I calculated the elastic constant C44, elastic constant C11 and band gap of 10 crystals that contain barium with PBEsol, using VASP 6.6.1, and the values are collected below.

```
crystal            structure  C44 (GPa)  C11 (GPa)  band gap (eV)
BaNaHfNbO6             F-43m      82.80        378           2.44
BaSrZr2O6              Fm-3m      80.21        334           3.21
BaCaTi2O6             P4/mmm      89.83        328           1.78
PaBaO3      cubic perovskite       2.69        224           0.00
Ba2TiO4               I4/mmm      43.50        213           1.77
BaSb2O6                P-31m      34.64        205           3.01
BaHgF4                  R-3m      23.54         82           2.22
BaSrSn          half-Heusler       9.48         46           0.24
BaLi4Se2I2            P4/mmm       4.81         45           1.35
RbBa2PCl2              P-6m2      10.70         44           1.31
```

At the top of the range in elastic constant C11 is BaNaHfNbO6 with 378 GPa, at the bottom RbBa2PCl2 with 44 GPa. Broadly, the elastic constant C11 rises with the elastic constant C44 across the table, though not in every case. This does not hold for BaHgF4 and PaBaO3. With 23.54 GPa against 2.69 GPa, BaHgF4 has the higher elastic constant C44, yet its elastic constant C11 is lower: 82 GPa against 224 GPa. Taking the 6 crystals that contain oxygen separately, I get a mean elastic constant C11 of 280 GPa. The other crystals average 54 GPa.

PBEsol tends to give band gaps that are smaller than measured ones. Calculations of this kind leave open whether all of these crystals can be made. Some have only been proposed on paper.